Ruthenium-doped crystals and their calculated change in volume per atom and gap between filled and empty levels

For 7 ruthenium-doped crystals, the change in volume per atom and gap between filled and empty levels listed in the table are results of calculations carried out with the unnamed plane-wave code at the r2SCAN+rVV10 level.

| crystal | crystal structure | defect | change in volume (%) | gap between filled and empty levels (eV) |
|---|---|---|---|---|
| GeSb2Te4 | R3m | Ru-doped, cell of 28 atoms | -3.260 | 0.0 |
| InP | zinc blende | Ru-doped, cell of 32 atoms | -1.894 | 0.0 |
| PbSe | rock salt | Ru-doped, cell of 54 atoms | -1.798 | 0.2 |
| InSe | P6_3/mmc | Ru-doped, cell of 32 atoms | -1.524 | 0.0 |
| InN | wurtzite | Ru-doped, cell of 48 atoms | -0.407 | 0.0 |
| LaNbO4 | I4_1/a | Ru-doped, cell of 48 atoms | -0.009 | 0.4 |
| Zr2AuIrSn2 | R3m | Ru-doped, cell of 24 atoms | 0.042 | 0.0 |

Knowing the change in volume per atom of a crystal in this set says little about its gap between filled and empty levels, since the two vary without any evident pattern.